# Computed distance to the site's neighbours and substitution energy for a set of silicon-doped crystals

For 10 silicon-doped crystals, the distance to the site's neighbours and substitution energy were calculated with PET-MAD-S 1.6, using UPET. The results are given in the table below.

| crystal | crystal structure | defect | mean distance to neighbours (Å) | substitution energy (eV) |
|---|---|---|---|---|
| Zr2Ga | I4/mcm | Si-doped, cell of 24 atoms | 2.82 | -0.77 |
| YTi2Ga4 | I4/mmm | Si-doped, cell of 28 atoms | 2.77 | -0.14 |
| GeSb2Te4 | R-3m | Si-doped, cell of 28 atoms | 2.93 | 0.46 |
| Ga3SbAs2 | P3m1 | Si-doped, cell of 36 atoms | 2.38 | 0.50 |
| Ga4In2Sb3P3 | Pmm2 | Si-doped, cell of 24 atoms | 2.57 | 0.87 |
| Al2Ga2InAs5 | R3m | Si-doped, cell of 30 atoms | 2.41 | 0.93 |
| CdAgSb | half-Heusler | Si-doped, cell of 24 atoms | 2.68 | 1.01 |
| In3AgP2Se2 | P-4m2 | Si-doped, cell of 32 atoms | 2.54 | 1.50 |
| Al3Ga2Sb2As3 | R3m | Si-doped, cell of 30 atoms | 2.44 | 1.58 |
| HfNbO4 | P-4m2 | Si-doped, cell of 24 atoms | 1.69 | 2.73 |

- The substitution energy ranges from -0.77 eV for Si-doped Zr2Ga to 2.73 eV for Si-doped HfNbO4.
- The substitution energy and the distance to the site's neighbours mostly move in opposite directions. A crystal with a higher substitution energy usually has a smaller distance to the site's neighbours.
- One exception: Si-doped CdAgSb has a higher substitution energy than Si-doped Ga3SbAs2 (1.01 eV against 0.50 eV), while the distance to the site's neighbours of Si-doped CdAgSb is larger (2.68 Å against 2.38 Å).
- Another exception is Si-doped In3AgP2Se2 compared with Si-doped Al2Ga2InAs5. The substitution energy of Si-doped In3AgP2Se2 is higher, at 1.50 eV versus 0.93 eV, but its distance to the site's neighbours (2.54 Å) is larger than that of Si-doped Al2Ga2InAs5 (2.41 Å).
- Averaged over the 6 crystals that contain gallium, the substitution energy is 0.49 eV, compared with 1.43 eV for the rest.